# Volume per atom, formation energy and minimum optical phonon frequency of crystals of space group P4/mmm

Below are 6 crystals of space group P4/mmm. For each one the table gives the volume per atom, formation energy and minimum optical phonon frequency, as calculated with optB88-vdW in CP2K.

```json
[
  {"crystal": "LiCuH2", "volume per atom (Å³)": 7.50, "formation energy (eV/atom)": -0.117, "min. optical phonon at Γ (cm⁻¹)": -408.20},
  {"crystal": "SnPbTeS", "volume per atom (Å³)": 31.52, "formation energy (eV/atom)": -0.420, "min. optical phonon at Γ (cm⁻¹)": -123.97},
  {"crystal": "CdSnS2", "volume per atom (Å³)": 23.46, "formation energy (eV/atom)": -0.614, "min. optical phonon at Γ (cm⁻¹)": 38.67},
  {"crystal": "CdPbS2", "volume per atom (Å³)": 24.51, "formation energy (eV/atom)": -0.657, "min. optical phonon at Γ (cm⁻¹)": 16.33},
  {"crystal": "HfWCN", "volume per atom (Å³)": 11.12, "formation energy (eV/atom)": -0.776, "min. optical phonon at Γ (cm⁻¹)": 93.50},
  {"crystal": "LiCuCl2", "volume per atom (Å³)": 16.97, "formation energy (eV/atom)": -1.267, "min. optical phonon at Γ (cm⁻¹)": 44.99}
]
```

For minimum optical phonon frequency, the extremes are HfWCN (93.50 cm⁻¹), with the highest value, and LiCuH2 (−408.20 cm⁻¹), with the lowest value. A higher minimum optical phonon frequency mostly comes with a lower formation energy in this table, though not in every case. Counterexample: CdSnS2, minimum optical phonon frequency 38.67 cm⁻¹, formation energy −0.614 eV/atom, against CdPbS2, minimum optical phonon frequency 16.33 cm⁻¹, formation energy −0.657 eV/atom. The minimum optical phonon frequency is higher for CdSnS2, the formation energy higher.

When a phonon frequency in this table is negative, read it as imaginary. That is a sign the structure does not hold in this form.